Here are 9 selenium-doped crystals, each with its change in volume per atom and distance to the site's neighbours. The numbers come from calculations with PET-OMat-S, run in UPET.

| crystal | crystal structure | defect | change in volume (%) | mean distance to neighbours (Å) |
|---|---|---|---|---|
| BeO | P4_2/mnm | Se-doped, cell of 32 atoms | 7.194 | 2.04 |
| AlCdBiTe | R3m | Se-doped, cell of 28 atoms | -1.342 | 2.68 |
| Sr3MoO6 | P2_1/c | Se-doped, cell of 40 atoms | 3.800 | 2.63 |
| Ba2YInTe5 | Cmc2_1 | Se-doped, cell of 36 atoms | -0.948 | 2.86 |
| TaBiO4 | P-1 | Se-doped, cell of 24 atoms | 5.436 | 2.56 |
| Mg2Cd3Te5 | R3m | Se-doped, cell of 30 atoms | -1.286 | 2.72 |
| TlI | rock salt | Se-doped, cell of 32 atoms | -2.148 | 3.17 |
| La3Au3Bi4 | I-43d | Se-doped, cell of 40 atoms | -0.504 | 2.97 |
| NaScCl4 | Pbcn | Se-doped, cell of 24 atoms | 1.190 | 2.60 |

At the top of the change in volume per atom scale sits Se-doped BeO, with 7.194 %. At the bottom sits Se-doped TlI, with -2.148 %. As a rule, the distance to the site's neighbours is smaller where the change in volume per atom is larger. Se-doped La3Au3Bi4 and Se-doped AlCdBiTe go against this tendency. Se-doped La3Au3Bi4 has the larger change in volume per atom, -0.504 % against -1.342 %. Yet its distance to the site's neighbours is larger, 2.97 Å against 2.68 Å.